**Point defects in crystals that contain lead: distance to the site's neighbours and change in volume per atom**

Below are distance to the site's neighbours and change in volume per atom of 18 point defects in crystals that contain lead. All values were calculated in MACE with MACE-MPA-0.

```
crystal	crystal structure	defect	mean distance to neighbours (Å)	change in volume (%)
Ag2PbO2	C2/c	12.5% N	2.1949	-0.4
PbF2	R-3m	25% Bi, −3% biaxial strain in the (111) plane	2.3866	-2.2
Pb4Se3S	P4/mmm	12.5% Au	3.0392	0.4
Si2PbC3	P3m1	16.7% B	2.0273	3.9
SiPbB2O6	R-3	Sb-doped, cell of 40 atoms	2.4801	-2.4
CsPb2Br5	I4/mcm	K-doped, cell of 32 atoms	3.7481	-1.4
Ge7Pb	P3m1	In-doped, cell of 32 atoms	2.6265	1.6
PbS	rock salt	Sb-doped, cell of 32 atoms	2.9346	0.5
PbO2	Pbcn	Sb-doped, cell of 24 atoms	2.0431	-1.5
Pb2TeS	R-3m	14.3% As	3.0357	-1.3
CdPbTe2	R-3m	14.3% Bi	3.1621	1.7
CdPbTeS	R3m	14.3% As	2.9698	-1.4
Ba2TiPbO6	Fm-3m	F-doped, cell of 30 atoms	2.3023	2.0
GePb3C2	P3m1	12.5% B	2.3080	0.6
PbTe	rock salt	Ru-doped, cell of 32 atoms	2.7839	-2.3
RbPb2PBr2	P-6m2	25% Se	3.2369	-1.5
CaTa2PbO6	I-42m	8.33% N	1.9913	-0.4
Li2GePbS4	I-42m	Al-doped, cell of 32 atoms	2.2562	1.3
```

No clear link between change in volume per atom and distance to the site's neighbours appears in these data. The 5 crystals that contain oxygen have a mean distance to the site's neighbours of 2.2023 Å, the others one of 2.8088 Å. K-doped CsPb2Br5 has the largest distance to the site's neighbours (3.7481 Å), CaTa2PbO6 with 8.33% N the smallest distance to the site's neighbours (1.9913 Å).